**Computed shear modulus, elastic constant C33 and mean nearest-neighbour distance for a set of crystals of three elements**

The following table contains calculated values of shear modulus, elastic constant C33 and mean nearest-neighbour distance for 13 crystals of three elements. The calculations were carried out in UPET 0.3.1 with PET-MAD-S 1.6.

```
crystal,structure,shear modulus (GPa),C33 (GPa),mean nearest-neighbour distance (Å)
W2MoN3,P-62c,128.6,609.8,2.179
TaNb6C7,R-3m,118.0,327.5,2.243
YSc2N3,P-3m1,144.2,381.5,2.298
ScBSe3,I-4m2,43.2,148.1,2.328
Al2CuPt,P3m1,49.1,264.9,2.514
TaVRu2,P4/mmm,62.1,304.9,2.618
SiGeSn2,P-4m2,24.4,75.0,2.626
Ge7SnPb4,P3m1,21.3,90.1,2.632
Sr2PH,P4/mmm,27.9,101.4,2.671
In2CuAu,P-3m1,12.3,135.7,2.671
ZnSiBi2,P3m1,18.8,75.4,2.688
Ti2RuMo,P4/mmm,66.0,311.2,2.693
CsTlI2,P-3m1,4.9,20.6,3.636
```

For CsTlI2, the mean nearest-neighbour distance is largest in the table, at 3.636 Å. For W2MoN3, it is smallest, at 2.179 Å. A larger mean nearest-neighbour distance mostly goes with a lower shear modulus in this table, but not in every case. An exception to this tendency is formed by Ti2RuMo and SiGeSn2. The mean nearest-neighbour distance of Ti2RuMo is larger (2.693 Å against 2.626 Å), yet its shear modulus (66.0 GPa) is higher than that of SiGeSn2 (24.4 GPa).